Results for crystals that contain cadmium: band gaps

This entry gives the calculated band gaps for 15 crystals that contain cadmium, obtained with LAK in VASP. A separate method, PBE, supplies the relaxed crystal structures used here. Unlike the other columns, the mean atomic mass follows directly from the formula, not from the calculations.

| crystal | structure | band gap (eV) | mean atomic mass (u) |
|---|---|---|---|
| Cd5HgTe6 | C2/m | 0.000 | 127.4 |
| InCd | WC type | 0.000 | 113.6 |
| Sr2AlCdBi4 | I-4m2 | 0.000 | 143.8 |
| Sr2GaCdBi4 | I-4m2 | 0.000 | 149.2 |
| CdAs | NiAs type | 0.000 | 93.7 |
| Cd2Hg2TeSeS2 | Pm | 0.000 | 112.1 |
| ZnCd3Hg2Se5S | P3m1 | 0.382 | 102.6 |
| SrCd2Sb2 | P-3m1 | 0.443 | 111.2 |
| MgZnCd6Hg2Te10 | Pm | 0.731 | 122.1 |
| ZnCd3Sn2Se5S | P3m1 | 0.849 | 88.9 |
| CdGeP2 | I-42d | 1.496 | 61.7 |
| NbAlCd2S6 | R3 | 1.531 | 53.7 |
| Be3Cd3Se5S | P3m1 | 1.764 | 65.9 |
| MgCdSn2O6 | Cm | 1.904 | 47.0 |
| ZnCdSn2O6 | R3 | 1.940 | 51.1 |

A larger band gap generally goes along with a lower mean atomic mass in this table, although the trend is not strict. One exception involves MgZnCd6Hg2Te10 and CdAs. The band gap of MgZnCd6Hg2Te10 (0.731 eV) exceeds that of CdAs (0.000 eV), while its mean atomic mass (122.1 u) is higher than that of CdAs (93.7 u). The mean band gap is 1.564 eV for the 3 crystals that contain tin and 0.529 eV for all other entries.